Table of energy above the bulk and layer spacing for 8 sheets that contain chlorine. The calculations were done in SevenNet 0.13.0 with SevenNet-l3i5+D3(BJ).

| crystal | form | energy above the bulk (J/m²) | layer spacing (Å) |
|---|---|---|---|
| CdCl2 | 3 layers | 0.204 | 5.8071 |
| Cd2I3Cl | 2 layers | 0.196 | 6.7703 |
| ZrHfN2Cl2 | 2 layers | 0.325 | 9.1924 |
| LiBiCl4 | 2 layers | 0.169 | 5.9292 |
| Bi2PICl2 | 2 layers | 0.336 | 10.8440 |
| Mg2BrCl3 | 2 layers | 0.177 | 6.0452 |
| InBiPCl | 3 layers | 0.595 | 7.5497 |
| CdGeCl6 | 2 layers | 0.169 | 5.7253 |

- Among the crystals, 3 contain bismuth. Their mean energy above the bulk is 0.367 J/m², against 0.214 J/m² for the remaining ones.
- On the whole, crystals with a larger layer spacing also have a higher energy above the bulk, though not every pair follows this.
- Mg2BrCl3 and CdCl2 don't fit this. The layer spacing of Mg2BrCl3 is larger (6.0452 Å vs. 5.8071 Å), but its energy above the bulk of 0.177 J/m² is lower than the 0.204 J/m² of CdCl2.